The following table gives the calculated effective electron mass, band gap and volume per atom of 7 crystals of space group I-4m2 that contain selenium. The calculations were carried out with LDA in SIESTA. Unlike the other quantities, the mean atomic mass follows from the formula and is not a calculated result.

```json
[
  {"crystal": "Mg5TeSe4", "electron mass (mₑ)": 0.18, "band gap (eV)": 1.9, "mean atomic mass (u)": 56.5, "volume per atom (Å³)": 27.034},
  {"crystal": "MgCd2Se3", "electron mass (mₑ)": 0.10, "band gap (eV)": 1.2, "mean atomic mass (u)": 81.0, "volume per atom (Å³)": 26.933},
  {"crystal": "Al2CuAsSe2", "electron mass (mₑ)": 0.16, "band gap (eV)": 0.8, "mean atomic mass (u)": 58.4, "volume per atom (Å³)": 21.514},
  {"crystal": "ScGeSe2I", "electron mass (mₑ)": 0.20, "band gap (eV)": 0.8, "mean atomic mass (u)": 80.5, "volume per atom (Å³)": 28.974},
  {"crystal": "ScPbSe2I", "electron mass (mₑ)": 0.23, "band gap (eV)": 0.8, "mean atomic mass (u)": 107.4, "volume per atom (Å³)": 33.017},
  {"crystal": "ScSnSe2I", "electron mass (mₑ)": 0.18, "band gap (eV)": 0.5, "mean atomic mass (u)": 89.7, "volume per atom (Å³)": 31.878},
  {"crystal": "Mg2CdHg2Se5", "electron mass (mₑ)": 0.06, "band gap (eV)": 0.5, "mean atomic mass (u)": 95.7, "volume per atom (Å³)": 27.448}
]
```

The largest volume per atom in the table is found for ScPbSe2I (33.017 Å³), and the smallest volume per atom for Al2CuAsSe2 (21.514 Å³). As a rule, though not without exceptions, the crystals with the larger volumes per atom are also those with the higher mean atomic masses.

An exception is provided by Mg5TeSe4 and MgCd2Se3. The volume per atom is larger for Mg5TeSe4, at 27.034 Å³ compared with 26.933 Å³, yet the mean atomic mass of Mg5TeSe4 is lower, at 56.5 u compared with 81.0 u. The mean volume per atom is 31.290 Å³ among the 3 crystals that contain iodine and 25.732 Å³ among the remaining ones.